Calculated Poisson's ratio, elastic constant C11 and mean nearest-neighbour distance of crystals that contain gallium

We computed the Poisson's ratio, elastic constant C11 and mean nearest-neighbour distance of 17 crystals that contain gallium at the PBE level in VASP, and the table gathers the values. Whether all of these crystals can actually be made is not something these calculations can answer, and some of them are purely hypothetical.

```
crystal       structure  Poisson's ratio  C11 (GPa)  mean nearest-neighbour distance (Å)
Cs2GaAgCl6        P-3m1            0.313       19.7                               2.7066
Ga2HgSe4            I-4            0.254       46.2                               2.4943
Ga2InSb3         P6_3mc            0.264       72.8                               2.7270
Ga2In3Sb2As3        R3m            0.272       81.1                               2.6313
GaBi3Br3          Pm-3m            0.389       82.2                               3.0737
Ga4SbAs2P         P-42m            0.233       95.0                               2.4777
Ga3SbAs2          I-4m2            0.237      106.2                               2.5394
AlGa2In2P5          R3m            0.258      128.1                               2.4271
LiGa2Ru         Heusler            0.334      135.3                               2.6273
Al2GaInP4         P-4m2            0.260      141.2                               2.4108
Y3GaN4            P-43m            0.369      141.4                               2.1399
GaBAs2            P-4m2            0.203      177.9                               2.2358
MnGaCo2         Heusler            0.303      247.2                               2.4750
YGa3N4            Pm-3m            0.249      251.4                               2.2560
Ga3InN4           Pm-3m            0.242      278.4                               2.2068
AlGa3O6              R3            0.294      372.6                               1.9267
AlGaO3              R32            0.279      394.9                               1.9142
```

Crystals with a higher elastic constant C11 mostly show a smaller mean nearest-neighbour distance, although not every pair need follow this. Compare GaBi3Br3 and Ga2HgSe4. GaBi3Br3 has the higher elastic constant C11, 82.2 GPa against 46.2 GPa, yet the mean nearest-neighbour distance of GaBi3Br3, at 3.0737 Å, is larger than the 2.4943 Å of Ga2HgSe4. Another case runs against the tendency as well. Although the elastic constant C11 of LiGa2Ru (135.3 GPa) is higher than that of Ga4SbAs2P (95.0 GPa), the mean nearest-neighbour distance of LiGa2Ru is larger than that of Ga4SbAs2P, with 2.6273 Å against 2.4777 Å.